Surface energy and work function for a set of films with (100) faces that contain molybdenum

For 16 films with (100) faces that contain molybdenum, surface energy and work function were computed at the PBEsol level using VASP 6.6.1 and are summarized in the table.

```
crystal	crystal structure	film	surface energy (J/m²)	work function (eV)
Nb3MoCN2(100)	I4mm	4.4 Å	1.626	3.62
TiMoN(100)	I-4m2	4.2 Å	2.015	3.82
Ti2Mo2CN(100)	Imm2	4.2 Å	2.126	3.63
WMoN2(100)	Pmm2	10.0 Å	2.139	4.44
WMoSi2Ge2(100)	C2/m	16.0 Å	2.185	4.50
NiPtMo(100)	Imm2	5.4 Å	2.650	4.86
WMoSi4(100)	C2/m	15.7 Å	2.724	4.52
W2MoSi6(100)	C2/m	15.6 Å	2.762	4.52
Nb2Mo3(100)	C2/m	12.9 Å	2.950	3.72
Ti4MoN5(100)	C2/m	4.3 Å	3.061	4.05
Ta2WMo2(100)	C2/m	13.0 Å	3.239	4.07
NbMo(100)	Cmmm	12.8 Å	3.341	3.82
W2Mo3(100)	C2/m	7.0 Å	3.615	4.22
TaMo(100)	Cmmm	6.4 Å	3.655	4.00
W3Mo2(100)	C2/m	10.6 Å	3.741	4.22
WMo(100)	Cmmm	9.4 Å	3.933	4.13
```

No clear relation between work function and surface energy is apparent in this set.